For each of 9 films that contain copper, the table records the mean nearest-neighbour distance and surface energy as calculated with PET-OMat-S in UPET.

```json
[
  {"crystal": "CuAg2Sn(100)", "crystal structure": "Pmn2_1", "film": "4.7 Å", "mean nearest-neighbour distance (Å)": 2.78, "surface energy (J/m²)": 0.616},
  {"crystal": "NaCuAs(11-20)", "crystal structure": "P6_3/mmc", "film": "4.1 Å", "mean nearest-neighbour distance (Å)": 2.49, "surface energy (J/m²)": 0.632},
  {"crystal": "ErYCu2(110)", "crystal structure": "Heusler", "film": "4.8 Å", "mean nearest-neighbour distance (Å)": 2.72, "surface energy (J/m²)": 0.858},
  {"crystal": "Al3Cu(010)", "crystal structure": "R-3m", "film": "7.0 Å", "mean nearest-neighbour distance (Å)": 2.57, "surface energy (J/m²)": 1.002},
  {"crystal": "AlCuAg(100)", "crystal structure": "C2/m", "film": "13.1 Å", "mean nearest-neighbour distance (Å)": 2.68, "surface energy (J/m²)": 1.110},
  {"crystal": "Cu5Au2(100)", "crystal structure": "C2/m", "film": "13.1 Å", "mean nearest-neighbour distance (Å)": 2.57, "surface energy (J/m²)": 1.221},
  {"crystal": "Al4CuRu(11-20)", "crystal structure": "R-3m", "film": "8.2 Å", "mean nearest-neighbour distance (Å)": 2.47, "surface energy (J/m²)": 1.310},
  {"crystal": "Al2CuRu(110)", "crystal structure": "P4/mmm", "film": "4.3 Å", "mean nearest-neighbour distance (Å)": 2.56, "surface energy (J/m²)": 1.682},
  {"crystal": "Hf2CoCuGe2(11-20)", "crystal structure": "R3m", "film": "8.2 Å", "mean nearest-neighbour distance (Å)": 2.47, "surface energy (J/m²)": 1.835}
]
```

The surface energy and the mean nearest-neighbour distance broadly move in opposite directions: where the former is higher, the latter is usually smaller. The tendency does not hold for AlCuAg(100) and NaCuAs(11-20). With a surface energy of 1.110 J/m², AlCuAg(100) exceeds NaCuAs(11-20) (0.632 J/m²), while its mean nearest-neighbour distance of 2.68 Å is larger than the 2.49 Å of NaCuAs(11-20).